The table lists the band gaps of 8 crystals that contain oxygen, calculated with HSEsol in VASP. The crystal structures were relaxed beforehand with r2SCAN. The mean atomic mass is obtained from the formula alone and is not an outcome of the calculations.

| crystal | mean atomic mass (u) | band gap (eV) |
|---|---|---|
| TaFePb2O6 (Pmm2) | 75 | 2.020 |
| Y2O3 (P4_2/mcm) | 45 | 1.766 |
| NbCrO4 (I-4m2) | 35 | 1.887 |
| Hf2TiGeO8 (Cm) | 50 | 4.672 |
| GeSnO4 (P6_3mc) | 43 | 4.011 |
| Ba2ScBiO6 (Fm-3m) | 62 | 3.344 |
| Sr2TiSnO6 (Fm-3m) | 44 | 4.768 |
| LaTaO4 (Cmmm) | 64 | 3.769 |

Knowing the band gap of a crystal in this table does not allow a useful estimate of its mean atomic mass. The band gap ranges from 1.766 eV for Y2O3 to 4.768 eV for Sr2TiSnO6.